Calculated gap between filled and empty levels and substitution energy of selenium-doped crystals that contain tellurium

Each of the 8 selenium-doped crystals that contain tellurium below was calculated with rev-vdW-DF2 in Quantum ESPRESSO 7.5, and the table gives the resulting gap between filled and empty levels and substitution energy.

| crystal | crystal structure | defect | gap between filled and empty levels (eV) | substitution energy (eV) |
|---|---|---|---|---|
| WMoTe2S2 | P-6m2 | Se-doped, cell of 24 atoms | 0.0 | 0.3 |
| SnSb2Te2S2 | R3m | Se-doped, cell of 28 atoms | 0.1 | -0.1 |
| GeSb2Te4 | R3m | Se-doped, cell of 28 atoms | 0.2 | -0.1 |
| GeBiSbTe4 | R3m | Se-doped, cell of 28 atoms | 0.4 | -0.2 |
| WMoTe3S | P3m1 | Se-doped, cell of 24 atoms | 0.4 | -0.7 |
| Ge4SnTe4S | R3m | Se-doped, cell of 30 atoms | 0.6 | -0.2 |
| WMoTe4 | P-6m2 | Se-doped, cell of 24 atoms | 0.7 | -0.6 |
| WTe2 | P6_3/mmc | Se-doped, cell of 24 atoms | 0.8 | -0.7 |

Sorting by substitution energy roughly sorts by gap between filled and empty levels as well, but in the opposite direction. Compare Se-doped Ge4SnTe4S and Se-doped WMoTe3S: the substitution energy is -0.2 eV for Se-doped Ge4SnTe4S and -0.7 eV for Se-doped WMoTe3S, while the gap between filled and empty levels is 0.6 eV and 0.4 eV. So here the higher substitution energy goes with the larger gap between filled and empty levels. No crystal here has a gap between filled and empty levels above that of Se-doped WTe2, which is 0.8 eV, and none has one below that of Se-doped WMoTe2S2, which is 0.0 eV. Defect energies are given for neutral defects, with atoms exchanged with the pure elements.